Below are the maximum zone-centre phonon frequency without LO shift and transverse speed of sound of 10 crystals that contain hafnium. They were calculated with PET-OMAD-S. The program was UPET. The mean atomic mass is fixed by the composition. It was not calculated.

| crystal | structure | max. phonon at Γ, no LO shift (cm⁻¹) | mean atomic mass (u) | transverse speed of sound (km/s) |
|---|---|---|---|---|
| Hf6C5 | C2/m | 661.88 | 102.82 | 3.3 |
| Zr2Hf5C7 | C2/m | 656.57 | 82.78 | 3.7 |
| HfWSi | Ima2 | 401.57 | 130.14 | 2.6 |
| Hf3TiC4 | Pmmm | 695.57 | 78.92 | 3.8 |
| HfInAu | half-Heusler | 163.49 | 163.43 | 2.1 |
| ZrHfO4 | I4_1/a | 690.86 | 55.62 | 3.0 |
| HfN | NiAs type | 633.99 | 96.25 | 3.3 |
| HfPdWSi | Pmmm | 298.67 | 124.21 | 2.5 |
| HfWO4 | Pc | 698.24 | 71.05 | 2.8 |
| ZrHfTi2N4 | Cmmm | 657.29 | 52.68 | 4.3 |

The transverse speed of sound ranges from 2.1 km/s for HfInAu to 4.3 km/s for ZrHfTi2N4. Where the transverse speed of sound is higher, the mean atomic mass is usually lower.

Zr2Hf5C7 and ZrHfO4 form an exception. Zr2Hf5C7 has the higher transverse speed of sound of the two, with 3.7 km/s against 3.0 km/s. Its mean atomic mass, however, is higher, with 82.78 u against 55.62 u. 3 crystals in the table contain zirconium. Their mean transverse speed of sound is 3.7 km/s. The mean for the other crystals is 2.9 km/s.